**Maximum atomic spin moment and gap between filled and empty levels of carbon-doped crystals**

Each of the 8 carbon-doped crystals in the table was calculated with PBE in GPAW, and the table gives the resulting maximum atomic spin moment and gap between filled and empty levels. The crystal structures used here had been relaxed beforehand with PBEsol.

| crystal | crystal structure | defect | max. spin moment of an atom (μB) | gap between filled and empty levels (eV) |
|---|---|---|---|---|
| Ge2SiN4 | Pm | C-doped, cell of 28 atoms | 0.243 | 0.6 |
| Si2GeN4 | P2_1/m | C-doped, cell of 28 atoms | 0.233 | 0.5 |
| Si3N4 | P6_3/m | C-doped, cell of 28 atoms | 0.229 | 0.4 |
| Si3Ge3N8 | Pm | C-doped, cell of 28 atoms | 0.226 | 0.5 |
| Li4NF | I4_1/a | C-doped, cell of 48 atoms | 0.200 | 0.3 |
| BN | – | C-doped, sheet, cell of 32 atoms | 0.184 | 0.6 |
| GaAlN2 | P3m1 | C-doped, cell of 36 atoms | 0.147 | 0.0 |
| Al3Ga3P2N4 | Cm | C-doped, cell of 36 atoms | 0.134 | 0.0 |

As a rule, though not without exceptions, the maximum atomic spin moment is larger for crystals whose gap between filled and empty levels is larger. The comparison of C-doped BN with C-doped Si3N4 runs against the tendency: the gap between filled and empty levels of C-doped BN is larger (0.6 eV against 0.4 eV), whereas its maximum atomic spin moment is smaller (0.184 μB against 0.229 μB).

The maximum atomic spin moment ranges from 0.134 μB for C-doped Al3Ga3P2N4 to 0.243 μB for C-doped Ge2SiN4. The mean maximum atomic spin moment is 0.233 μB for the 4 crystals that contain silicon and 0.166 μB for all other entries.